The table covers 7 crystals of space group P-43m. Its columns give the lattice parameter a, transverse speed of sound and Poisson's ratio, computed with PBE+D3 in CP2K 2026.2.

```
crystal   a (Å)  transverse speed of sound (km/s)  Poisson's ratio
Cd3HgTe4  6.560                             1.411             0.36
Cd4Se3S   6.068                             1.624             0.38
Ga4Sb3P   6.019                             2.569             0.23
Cd4SeS3   5.940                             1.752             0.38
Al4SbAs3  5.834                             3.162             0.25
Ga4SbP3   5.664                             3.124             0.24
B4SbAs3   4.918                             4.546             0.14
```

Compare the Poisson's ratio with the transverse speed of sound. In most cases the crystal whose Poisson's ratio is higher has the lower transverse speed of sound. Al4SbAs3 and Ga4Sb3P break the pattern. With 0.25 against 0.23, Al4SbAs3 has the higher Poisson's ratio. Its transverse speed of sound of 3.162 km/s is higher than the 2.569 km/s of Ga4Sb3P. Split the table in two. The 3 crystals that contain cadmium have a mean Poisson's ratio of 0.37. The others have a mean of 0.21.